For 11 crystals of space group Imm2 that contain silicon I calculated the mean nearest-neighbour distance and band gap with PBEsol, running the calculations in Quantum ESPRESSO. The table lists the results.

| crystal | mean nearest-neighbour distance (Å) | band gap (eV) |
|---|---|---|
| Mg2Zn2SiSnO8 | 1.876 | 1.893 |
| TiSi2GeO8 | 1.790 | 1.782 |
| TaSi2Ge2C | 2.167 | 0.000 |
| Si9Pb | 2.373 | 0.000 |
| NiPtRuSi6 | 2.366 | 0.000 |
| ZrSi2Ge2C | 2.181 | 0.000 |
| Si2Ge2SnC | 2.225 | 0.000 |
| CoNiPtSi6 | 2.325 | 0.000 |
| V3Co2RuSi3 | 2.332 | 0.000 |
| NaLiSi2 | 2.513 | 0.000 |
| Pt7Si4 | 2.420 | 0.000 |

In this table NaLiSi2 reaches the largest mean nearest-neighbour distance, 2.513 Å, while TiSi2GeO8 has the smallest mean nearest-neighbour distance, 1.790 Å. The mean nearest-neighbour distance and the band gap tend to run against each other: where the mean nearest-neighbour distance is larger, the band gap is mostly smaller. Mg2Zn2SiSnO8 has a larger mean nearest-neighbour distance than TiSi2GeO8 (1.876 Å against 1.790 Å), yet its band gap is larger (1.893 eV against 1.782 eV).